Here are 10 point defects in crystals that contain cadmium. For each one we give the defect formation energy, maximum shift of a host atom and gap between filled and empty levels, calculated with r2SCAN in VASP.

```
crystal,crystal structure,defect,defect formation energy (eV),max. shift of a host atom (Å),gap between filled and empty levels (eV)
Na2CdSiO4,C222_1,"He interstitial, cell of 33 atoms",0.471,0.51,3.07
MgCdTe2,P-4m2,"Te interstitial, cell of 33 atoms",1.669,1.40,1.75
Zn2Cd2Se3S,Pm,"S interstitial, cell of 33 atoms",1.216,1.14,1.48
MgZn2CdO4,Pm,"O interstitial, cell of 33 atoms",1.288,0.83,1.40
Cd5SeS4,R3m,"Se-on-S antisite (site 2 of 4), cell of 30 atoms",0.115,0.09,1.20
ZnCd3Se4,P-43m,"Zn-on-Cd antisite, cell of 32 atoms",-0.110,0.16,1.16
Cd5HgS6,P3m1,"Hg-on-Cd antisite (site 4 of 5), cell of 36 atoms",1.231,0.03,0.99
Cd4Hg2Se3S3,P3m1,"Hg-on-Cd antisite (site 2 of 4), cell of 36 atoms",1.098,0.03,0.35
Cd2SeS,P3m1,"Cd vacancy (next to 3 S and 1 Se), cell of 31 atoms",4.317,0.28,0.00
Mg4CdS5,R3m,"Mg vacancy (site 2 of 4), cell of 29 atoms",6.678,0.11,0.00
```

In most cases a larger gap between filled and empty levels goes with a larger maximum shift of a host atom. Take the Se-on-S antisite in Cd5SeS4 and the Cd vacancy in Cd2SeS. The gap between filled and empty levels of the Se-on-S antisite in Cd5SeS4 is larger, 1.20 eV against 0.00 eV. But its maximum shift of a host atom is smaller, 0.09 Å against 0.28 Å. The 3 crystals that contain magnesium have a mean maximum shift of a host atom of 0.78 Å. For the others the mean is 0.32 Å.

All defects here are neutral, and their energies refer to atoms exchanged with the pure elements.